This table covers 12 crystals that contain zirconium. It gives their maximum zone-centre phonon frequency without LO shift, elastic constant C44 and Debye temperature, calculated with PET-OMAD-S. The program was UPET.

```json
[
  {"crystal": "ZrTaAl2", "structure": "P4/mmm", "max. phonon at Γ, no LO shift (cm⁻¹)": 307.1, "C44 (GPa)": 116.5, "elastic Debye temperature (K)": 366.3},
  {"crystal": "Zr3Nb2Al3", "structure": "P6_3/mcm", "max. phonon at Γ, no LO shift (cm⁻¹)": 323.8, "C44 (GPa)": 44.5, "elastic Debye temperature (K)": 342.5},
  {"crystal": "Mg2ZrTiS6", "structure": "R3", "max. phonon at Γ, no LO shift (cm⁻¹)": 351.4, "C44 (GPa)": 31.6, "elastic Debye temperature (K)": 381.5},
  {"crystal": "ZrWN", "structure": "P4/nmm", "max. phonon at Γ, no LO shift (cm⁻¹)": 460.0, "C44 (GPa)": 37.2, "elastic Debye temperature (K)": 297.5},
  {"crystal": "ZrFe2Si2", "structure": "I4/mmm", "max. phonon at Γ, no LO shift (cm⁻¹)": 463.7, "C44 (GPa)": 96.3, "elastic Debye temperature (K)": 504.0},
  {"crystal": "Zr2HfN3", "structure": "P-3m1", "max. phonon at Γ, no LO shift (cm⁻¹)": 550.7, "C44 (GPa)": 187.0, "elastic Debye temperature (K)": 562.2},
  {"crystal": "Zr3Hf2TiN6", "structure": "P3m1", "max. phonon at Γ, no LO shift (cm⁻¹)": 560.3, "C44 (GPa)": 186.7, "elastic Debye temperature (K)": 573.2},
  {"crystal": "ZrHfMo4N6", "structure": "P312", "max. phonon at Γ, no LO shift (cm⁻¹)": 582.8, "C44 (GPa)": 228.2, "elastic Debye temperature (K)": 647.5},
  {"crystal": "ZrNb2Mo3N6", "structure": "P3m1", "max. phonon at Γ, no LO shift (cm⁻¹)": 598.6, "C44 (GPa)": 210.0, "elastic Debye temperature (K)": 684.2},
  {"crystal": "ZrTi4N5", "structure": "R-3m", "max. phonon at Γ, no LO shift (cm⁻¹)": 612.3, "C44 (GPa)": 191.7, "elastic Debye temperature (K)": 783.7},
  {"crystal": "ZrHf3N4", "structure": "P-6m2", "max. phonon at Γ, no LO shift (cm⁻¹)": 633.5, "C44 (GPa)": 139.4, "elastic Debye temperature (K)": 511.0},
  {"crystal": "Ba2ZrTiO6", "structure": "Fm-3m", "max. phonon at Γ, no LO shift (cm⁻¹)": 764.3, "C44 (GPa)": 96.7, "elastic Debye temperature (K)": 551.1}
]
```

The maximum zone-centre phonon frequency without LO shift is highest for Ba2ZrTiO6, 764.3 cm⁻¹, and lowest for ZrTaAl2, 307.1 cm⁻¹. In most cases a higher maximum zone-centre phonon frequency without LO shift goes with a higher Debye temperature. This is a tendency, not a law. Compare ZrHf3N4 and Zr3Hf2TiN6. The maximum zone-centre phonon frequency without LO shift of ZrHf3N4 is higher: 633.5 cm⁻¹ against 560.3 cm⁻¹. But its Debye temperature is lower: 511.0 K against 573.2 K. Ba2ZrTiO6 and ZrHfMo4N6 form a further exception. With 764.3 cm⁻¹, Ba2ZrTiO6 has a higher maximum zone-centre phonon frequency without LO shift than ZrHfMo4N6 with 582.8 cm⁻¹. But the Debye temperature of Ba2ZrTiO6 is lower: 551.1 K for Ba2ZrTiO6, 647.5 K for ZrHfMo4N6. Compare ZrWN and ZrFe2Si2. Maximum zone-centre phonon frequency without LO shift: 460.0 cm⁻¹ and 463.7 cm⁻¹. Debye temperature: 297.5 K and 504.0 K. Similar maximum zone-centre phonon frequency without LO shift, different Debye temperature.